# Crystals of space group P2_13 that contain sulfur: band gap and volume per atom

The table below lists band gap and volume per atom for 6 crystals of space group P2_13 that contain sulfur, calculated with PBE in VASP.

| crystal | band gap (eV) | volume per atom (Å³) |
|---|---|---|
| PdSbS | 0.0 | 20.5 |
| NiSbS | 0.0 | 17.6 |
| PdSeS | 0.0 | 19.0 |
| CoSbS | 0.5 | 16.6 |
| ZrSO | 2.5 | 15.8 |
| HfSO | 2.9 | 15.4 |

Of all entries, PdSbS shows the largest volume per atom (20.5 Å³) and HfSO the smallest (15.4 Å³). On the whole, the volume per atom falls as the band gap rises: where the band gap is larger, the volume per atom is mostly smaller.

Band gaps calculated with PBE are usually smaller than measured ones.